Surface energy and minimum direct gap of films that contain cadmium

For 16 films that contain cadmium, we calculated the surface energy and minimum direct gap with r2SCAN in the unnamed code, and the results are collected in the table below.

| crystal | crystal structure | film | surface energy (J/m²) | minimum direct gap (eV) |
|---|---|---|---|---|
| CdO(10-10) | wurtzite | 12.6 Å | 0.902 | 0.49 |
| Cs4CdAsP(11-20) | R3m | 6.2 Å | 0.176 | 0.71 |
| NaCdSb(010) | Pnma | 4.7 Å | 0.450 | 0.90 |
| HgCdSe2(110) | Pmn2_1 | 11.4 Å | 0.247 | 1.01 |
| Cd2SiSnP4(100) | I-4 | 14.4 Å | 0.899 | 1.21 |
| CdSiP2(110) | I-42d | 10.0 Å | 0.814 | 1.29 |
| MgCd2O3(11-20) | P3m1 | 8.7 Å | 0.952 | 1.32 |
| CdSe(110) | zinc blende | 11.0 Å | 0.369 | 1.65 |
| ZnCdO2(110) | P4/mmm | 6.9 Å | 0.610 | 1.95 |
| Mg2CdHgTe4(11-20) | P3m1 | 9.2 Å | 0.255 | 1.99 |
| ScInCdO4(11-20) | R3m | 8.5 Å | 1.132 | 2.04 |
| ZnCd2Hg2S5(010) | Cm | 4.1 Å | 0.305 | 2.09 |
| MgCdSeS(11-20) | P3m1 | 16.7 Å | 0.463 | 2.53 |
| Mg2CdSe3(010) | Cc | 6.3 Å | 0.490 | 2.79 |
| MgCdTe2(11-20) | P3m1 | 4.6 Å | 0.270 | 3.07 |
| V2Cd2O7(110) | C2/m | 16.6 Å | 0.536 | 3.14 |

At 1.132 J/m², the surface energy of ScInCdO4(11-20) is the highest in the table. That of Cs4CdAsP(11-20), 0.176 J/m², is the lowest. Comparing the minimum direct gap with the surface energy across the table reveals no clear trend. Separating the 5 crystals that contain oxygen from the rest gives mean surface energies of 0.826 J/m² and 0.431 J/m², respectively.